### Computed gap between filled and empty levels and maximum atomic spin moment of point defects in crystals that contain sulfur

We calculate the gap between filled and empty levels and maximum atomic spin moment of 6 point defects in crystals that contain sulfur with PBE+D3(BJ), using VASP 6.6.1, and collect the results below. A prior r2SCAN relaxation fixes the structures used here.

| crystal | crystal structure | defect | gap between filled and empty levels (eV) | max. spin moment of an atom (μB) |
|---|---|---|---|---|
| LiHS | Pmc2_1 | Sb-doped, cell of 24 atoms | 0.28 | 0.3 |
| CsCSN | Pnma | 12.5% Sb | 0.24 | 0.3 |
| MgCdS2 | P3m1 | P-doped, cell of 36 atoms | 0.00 | 0.2 |
| NaS | P6_3/mmc | S-on-Na antisite (site 2 of 2), cell of 32 atoms | 0.02 | 0.2 |
| MgZnCd2TeS3 | Pm | Tl-doped, cell of 32 atoms | 0.00 | 0.2 |
| MgS | rock salt | Mg vacancy, cell of 53 atoms | 0.00 | 0.0 |

Crystals that contain magnesium, 3 in all, average 0.00 eV in gap between filled and empty levels, against 0.18 eV for the remainder. The maximum atomic spin moment and the gap between filled and empty levels mostly increase together across the table.